# Ionisation energy and electron affinity for a set of films that contain arsenic

This entry covers 6 films that contain arsenic. Their ionisation energy and electron affinity were calculated with LDA, using GPAW 26.7.0. PBEsol was used for the preceding structure relaxation.

| crystal | crystal structure | film | ionisation energy (eV) | electron affinity (eV) |
|---|---|---|---|---|
| Al2GaAs3(11-20) | P3m1 | 6.0 Å | 5.3 | 5.099 |
| InAs(110) | zinc blende | 4.3 Å | 5.3 | 3.851 |
| RhAsTe(001) | P2_13 | 12.3 Å | 5.0 | 4.916 |
| Ga5Sb4As(010) | Cm | 4.3 Å | 4.9 | 3.889 |
| Na2Mg2SbAs(110) | Pmma | 9.0 Å | 4.3 | 3.457 |
| BaZnAsF(100) | P4/nmm | 8.4 Å | 3.8 | 2.880 |

In this table, the electron affinity tends to be larger where the ionisation energy is higher. InAs(110) has a higher ionisation energy than RhAsTe(001), at 5.3 eV against 5.0 eV. Yet its electron affinity is smaller, at 3.851 eV against 4.916 eV. The electron affinity is largest for Al2GaAs3(11-20), with 5.099 eV. It is smallest for BaZnAsF(100), with 2.880 eV.